Listed here are density, Young's modulus, Debye temperature and minimum optical phonon frequency for 9 crystals of space group P3m1. They were obtained from calculations with VASP at the PBE level.

```
crystal,density (g/cm³),Young's modulus (GPa),elastic Debye temperature (K),min. optical phonon at Γ (cm⁻¹)
Al2SbP,3.40,87.1,360,69.3
Mg3Te2Se,3.54,36.1,206,35.4
B4AsPN2,3.93,328.7,915,126.5
Zn3Te2Se,5.33,60.8,231,42.2
Ge2SnTeSe2,5.66,54.6,217,51.2
MgZn2HgO4,6.39,80.2,300,26.6
Nb2CO,6.43,121.8,366,127.2
ZrHfGeO6,7.68,198.0,472,36.3
In3NiAg,8.18,70.7,219,67.0
```

Crystals with a higher Debye temperature tend to have a higher Young's modulus as well, though not in every case. The tendency does not hold for Zn3Te2Se compared with In3NiAg. With a higher Debye temperature (231 K, against 219 K for In3NiAg), Zn3Te2Se has a lower Young's modulus, 60.8 GPa against 70.7 GPa.